The table lists the net spin moment per atom and formation energy of 10 crystals that contain titanium, calculated with PBE in VASP.

| crystal | net moment per atom (μB) | formation energy (eV/atom) |
|---|---|---|
| TiV3SnC3 (P3m1) | 0.239 | 0.497 |
| TiAl2Co3 (Pmma) | 0.160 | -0.576 |
| TiTa2Co3 (P-3) | 0.016 | -0.228 |
| Ti4CoGe7 (I-4m2) | 0.000 | -0.373 |
| Y2TiNiO6 (P2_1/c) | 0.200 | -2.890 |
| Ti3AlNi12 (P-6m2) | 0.000 | -0.474 |
| TiAl4Fe15 (P4/mmm) | 1.644 | -0.179 |
| Ti6Al16Ni7 (Fm-3m) | 0.000 | -0.562 |
| Ti10V3Ge (P6_3/mmc) | 0.000 | -0.040 |
| Ti6Al8Ga8Fe7 (Fm-3m) | 0.127 | -0.288 |

In this set, the net spin moment per atom does not follow the formation energy in any clear way. A calculated structure is not proof that a crystal can be made. Several of the crystals here are known only from calculations.